**Computed transverse speed of sound, bulk modulus, Young's modulus and lattice thermal conductivity at 300 K across crystals of space group R3m**

Here are 14 crystals of space group R3m with their transverse speed of sound, bulk modulus, Young's modulus and lattice thermal conductivity at 300 K. Every value was computed with PET-MAD-S 1.6, and the runs were done in UPET.

| crystal | transverse speed of sound (km/s) | bulk modulus (GPa) | Young's modulus (GPa) | lattice thermal conductivity at 300 K (W/(m K)) |
|---|---|---|---|---|
| Al3GaInN5 | 4.6 | 182.14 | 256.8 | 80 |
| Al4AsP3 | 4.1 | 76.61 | 113.7 | 60 |
| Al3B2As3P2 | 4.1 | 91.17 | 148.5 | 31 |
| Al5Sb3P2 | 3.0 | 59.82 | 82.1 | 24 |
| Al3GaInAs5 | 2.9 | 64.34 | 91.8 | 24 |
| Ge2SnN4 | 4.3 | 211.59 | 321.6 | 22 |
| Ga5SbAsP3 | 3.0 | 67.92 | 104.9 | 21 |
| In7Sb6As | 2.0 | 45.31 | 55.6 | 11 |
| AlInBi2 | 1.8 | 40.56 | 54.3 | 10 |
| In5Sb3P2 | 2.0 | 49.33 | 58.0 | 10 |
| Zn5Cd2Se7 | 2.1 | 55.91 | 62.1 | 6 |
| Zn5Cd2Te7 | 1.9 | 43.76 | 52.3 | 6 |
| GeTe | 2.0 | 31.01 | 57.8 | 4 |
| ZnHgSeS | 1.8 | 57.29 | 54.4 | 2 |

- The highest lattice thermal conductivity at 300 K belongs to Al3GaInN5 and the lowest lattice thermal conductivity at 300 K to ZnHgSeS, with 80 W/(m K) and 2 W/(m K) respectively.
- As a rule, though not without exceptions, a crystal with a higher lattice thermal conductivity at 300 K in this table also has a higher transverse speed of sound.
- Not every crystal fits, though. AlInBi2 has a lattice thermal conductivity at 300 K of 10 W/(m K) against 4 W/(m K) for GeTe, but its transverse speed of sound, at 1.8 km/s, is lower than the 2.0 km/s of GeTe.